Defect formation energy, gap between filled and empty levels and maximum shift of a host atom of point defects in crystals that contain molybdenum

Below are 12 point defects in crystals that contain molybdenum. For each, the table gives defect formation energy, gap between filled and empty levels and maximum shift of a host atom, calculated with r2SCAN in the unnamed code.

```
crystal    crystal structure                                                           defect  defect formation energy (eV)  gap between filled and empty levels (eV)  max. shift of a host atom (Å)
WMoS4                      –        S vacancy (next to 2 Mo and 1 W), sheet, cell of 35 atoms                          3.02                                     1.137                            0.1
SrMoO4                I4_1/a                                 O interstitial, cell of 25 atoms                          1.38                                     3.492                            0.6
CaMo2PbO8                I-4                                 H interstitial, cell of 25 atoms                          1.07                                     0.865                            0.5
MnMoO4                  P2/c                              Mn-on-Mo antisite, cell of 24 atoms                         -0.32                                     0.000                            0.3
MoPbO4                I4_1/a                                      O vacancy, cell of 23 atoms                          5.17                                     0.497                            0.7
W2MoSeS5                   –  S-on-W antisite (next to 5 S and 1 Se), sheet, cell of 27 atoms                          6.08                                     0.424                            0.1
MoSi2                 P6_222                                Li interstitial, cell of 28 atoms                          4.86                                     0.000                            0.3
Mo5Te2Se8                  –         Te-on-Se antisite (site 4 of 8), sheet, cell of 30 atoms                          0.71                                     1.438                            0.1
Na2MoO4               spinel                                     Na vacancy, cell of 27 atoms                          5.57                                     0.000                            0.1
MoO3                  P2_1/c                                 O interstitial, cell of 33 atoms                          4.52                                     1.278                            0.8
WMo2Si6                 C222        Si vacancy (next to 2 Mo, 5 Si and 3 W), cell of 35 atoms                          1.31                                     0.000                            0.2
W2MoS6                     –        S vacancy (next to 2 Mo and 1 W), sheet, cell of 26 atoms                          3.07                                     0.980                            0.1
```

Compare gap between filled and empty levels with defect formation energy. No clear pattern emerges in this table.

All defects here are neutral. Energies refer to atoms exchanged with the pure elements.